Crystals of space group Fd-3m: calculated mean nearest-neighbour distance and formation energy

Using the unnamed code with r2SCAN, mean nearest-neighbour distance and formation energy were calculated for 18 crystals of space group Fd-3m. The table gives the results.

| crystal | mean nearest-neighbour distance (Å) | formation energy (eV/atom) |
|---|---|---|
| Sn2Bi2O7 | 2.1296 | −1.611 |
| PbS2 | 2.6852 | −0.101 |
| In3O4 | 2.1988 | −1.646 |
| RbIn | 3.5790 | −0.110 |
| ZrHfH4 | 2.0435 | −0.575 |
| VAgO3 | 1.9900 | −1.692 |
| Sc2C | 2.2884 | −0.638 |
| In2Si2O7 | 1.8637 | −2.401 |
| Ga3O4 | 2.0208 | −1.766 |
| Si3Sb4 | 2.6514 | 0.412 |
| TiW | 2.7517 | −0.023 |
| RuW | 2.7548 | 0.168 |
| TaAgO3 | 2.1071 | −2.173 |
| CsTe2O6 | 2.1123 | −1.282 |
| Sr2NF | 2.6170 | −2.075 |
| CoNiSi4 | 2.2942 | −0.428 |
| Si3P4 | 2.3175 | −0.007 |
| Fe3O4 | 1.9617 | −1.536 |

Crystals with a larger mean nearest-neighbour distance mostly have a higher formation energy as well, though not in every case. Compare Sr2NF with ZrHfH4. The mean nearest-neighbour distance of Sr2NF is 2.6170 Å, that of ZrHfH4 2.0435 Å, and yet the formation energy of Sr2NF (−2.075 eV/atom) is lower than that of ZrHfH4 (−0.575 eV/atom). Here too the tendency breaks down. With 3.5790 Å, RbIn has a larger mean nearest-neighbour distance than Si3Sb4 (2.6514 Å). Its formation energy of −0.110 eV/atom is nonetheless lower than the 0.412 eV/atom found for Si3Sb4. The mean nearest-neighbour distance ranges from 1.8637 Å for In2Si2O7 to 3.5790 Å for RbIn. Similar mean nearest-neighbour distance, different formation energy: Si3Sb4 has 2.6514 Å and 0.412 eV/atom, Sr2NF has 2.6170 Å and −2.075 eV/atom.